# Band gaps of crystals that contain boron

For 6 crystals that contain boron, we calculate the band gaps with HLE17, running the calculations in VASP, and collect the results in the table below. The atomic positions and cell shapes are relaxed beforehand with r2SCAN+rVV10. The formula alone fixes the mean atomic mass, so this column is not a computed result.

| crystal | structure | mean atomic mass (u) | band gap (eV) |
|---|---|---|---|
| BN | zinc blende | 12.4 | 5.7 |
| BN | P6_3/mmc | 12.4 | 5.2 |
| BN | Fmm2 | 12.4 | 4.5 |
| BN | P-6m2 | 12.4 | 5.2 |
| BN | wurtzite | 12.4 | 6.7 |
| BP | P6_3/mmc | 20.9 | 1.2 |

Where the mean atomic mass is higher, the band gap tends to be smaller. The largest band gap belongs to BN (wurtzite) (6.7 eV) and the smallest to BP (1.2 eV).